# Mean nearest-neighbour distance and density of crystals that contain tellurium

This table holds the mean nearest-neighbour distance and density of 16 crystals that contain tellurium. The numbers come from r2SCAN calculations run in the unnamed plane-wave code. The mean atomic mass is taken from the formula. It is not a result of the calculations.

```
crystal      structure  mean nearest-neighbour distance (Å)  density (g/cm³)  mean atomic mass (u)
MgSnPb2Te4        P2/m                                 3.12            6.901                   133
Cd2Pb2Te3Se       Pmmm                                 3.06            7.573                   138
LuSc7Te            P-6                                 3.06            4.580                    69
Sc8Te            P-62m                                 3.05            3.676                    54
Sn4PbTe2S3         R3m                                 2.92            6.070                   103
Na2AgAuTeSe       Pmm2                                 2.91            6.569                    93
ZnCd5Te6          P3m1                                 2.79            5.649                   116
ZnCd2Te3            C2                                 2.73            5.670                   112
BeTe         NiAs type                                 2.69            5.843                    68
CdCu2SnTe4       I-42m                                 2.64            5.961                   109
ZnCdTeSe          P3m1                                 2.61            5.554                    96
Mg5TeSe3S         Imm2                                 2.57            3.201                    52
ZnHg3Te2S2          Cm                                 2.55            7.146                   123
ScInTeS2          Imm2                                 2.53            3.590                    70
Sr2NiTeO6         Immm                                 2.06            5.271                    46
LiPTeO6           Imma                                 1.79            4.195                    29
```

As a rule, a higher density comes with a higher mean atomic mass. There may be exceptions. Take Na2AgAuTeSe and ZnCd5Te6. The density of Na2AgAuTeSe is higher (6.569 g/cm³ vs. 5.649 g/cm³), but its mean atomic mass is lower (93 u vs. 116 u). This goes against the trend. The volume per atom is 34.1 Å³ for ZnCd5Te6 and 23.5 Å³ for Na2AgAuTeSe. This explains why ZnCd5Te6 is less dense, even with heavier atoms. Density is mass per atom divided by volume per atom.